## Computed band gap, electron affinity, surface energy and ionisation energy for a set of films with (100) faces that contain hydrogen

For 11 films with (100) faces that contain hydrogen, the band gap, electron affinity, surface energy and ionisation energy were calculated with PBEsol, using VASP, and are listed below.

```
crystal        crystal structure    film  band gap (eV)  electron affinity (eV)  surface energy (J/m²)  ionisation energy (eV)
InHO2(100)                Pmn2_1   6.6 Å          1.727                     5.0                   1.18                    6.76
PbHBrO(100)                 Pnma   7.3 Å          2.844                     3.7                   0.32                    6.50
Mg3H2Cl4(100)             I4/mmm  10.9 Å          4.112                     3.3                   0.19                    7.38
AlH3(100)                   Pnnm   8.1 Å          2.449                     3.0                   0.74                    5.43
MgH2(100)                 rutile  20.1 Å          3.047                     2.9                   0.66                    5.99
YbH2(100)                   Pnma  11.3 Å          2.886                     2.5                   0.83                    5.43
La4H3N3(100)                P2/m  18.0 Å          1.264                     2.5                   0.73                    3.81
CaPbH4(100)               Pmn2_1   9.0 Å          0.721                     2.5                   0.36                    3.17
K2PtH4(100)               I4/mmm   8.5 Å          2.657                     2.3                   0.26                    5.00
BaH2(100)                   Pnma  16.6 Å          2.500                     2.1                   0.44                    4.58
K2HBrO(100)               P2_1/m  12.6 Å          3.381                     1.1                   0.19                    4.47
```

The ionisation energy is highest for Mg3H2Cl4(100), at 7.38 eV, and lowest for CaPbH4(100), at 3.17 eV. The ionisation energy and the electron affinity tend to rise together: where the ionisation energy is higher, the electron affinity is mostly larger as well. Compared with CaPbH4(100), BaH2(100) has a higher ionisation energy (4.58 eV against 3.17 eV) but an electron affinity that is smaller (2.1 eV against 2.5 eV). This pair runs against the tendency. The comparison of K2PtH4(100) with La4H3N3(100) gives a further exception. Although the ionisation energy of K2PtH4(100) is higher (5.00 eV against 3.81 eV), its electron affinity is smaller than that of La4H3N3(100) (2.3 eV against 2.5 eV).